Computed minimum direct gap, density and mean nearest-neighbour distance of crystals that contain sodium

The following table reports calculated values of the minimum direct gap, density and mean nearest-neighbour distance for 15 crystals that contain sodium, obtained at the PBEsol level in Quantum ESPRESSO.

```
crystal        structure  minimum direct gap (eV)  density (g/cm³)  mean nearest-neighbour distance (Å)
NaSr2AsCl2         P-6m2                    0.165             3.30                                3.005
Na2NbVO6           Fm-3m                    0.573             4.23                                2.041
NaHf2BiO6          Fm-3m                    1.011             8.47                                2.201
Na3LiS4            P-6m2                    1.054             2.06                                2.477
Na4HgP2             R-3m                    1.076             3.24                                2.684
NaSnP             P6_3mc                    1.192             3.81                                2.711
NaBiO3               R-3                    1.351             6.40                                2.159
NaSrSb      half-Heusler                    1.652             3.57                                3.274
NaNF6              Fm-3m                    1.859             2.12                                1.654
Na3SbO4            P-43n                    2.341             3.49                                2.066
Ba2NaIO6           Fm-3m                    2.393             5.97                                2.144
NaZnSiHO4     P2_12_12_1                    3.495             3.26                                1.603
NaMgHBr2            Pmmm                    3.824             3.32                                2.470
K3Na2Cl5            Immm                    4.949             2.10                                2.904
NaYF4               R-3m                    6.774             3.76                                2.249
```

At one end of the range of minimum direct gaps stands NaYF4 with 6.774 eV, at the other NaSr2AsCl2 with 0.165 eV. Within this table, the minimum direct gap and the density show no clear relation to each other.